### Computed band gaps of crystals that contain sulfur

Calculations with GPAW 26.7.0 at the PBEsol level supply the band gaps of the 8 crystals that contain sulfur assembled in the table. The structures had been optimised beforehand with PBE, a different method from that of the present calculations. The column of mean atomic masses derives from the formulas and not from the calculations.

\begin{tabular}{lrrr}
\hline
crystal & structure & mean atomic mass (u) & band gap (eV) \\
\hline
Nb3SnS8 & P-4m2 & 54.49 & 0.0 \\
V2NiS4 & C2/m & 41.26 & 0.0 \\
MnS & I-4m2 & 43.50 & 1.0 \\
CdZnS2 & P-4m2 & 60.48 & 1.2 \\
Ge2SeS & Pmm2 & 64.07 & 0.0 \\
PdPtS2 & Pmm2 & 91.41 & 0.0 \\
Cd2SeS & R3m & 83.96 & 0.5 \\
TaSbS5 & Pm & 66.14 & 0.2 \\
\hline
\end{tabular}

No consistent connection between the band gap and the mean atomic mass emerges from these data.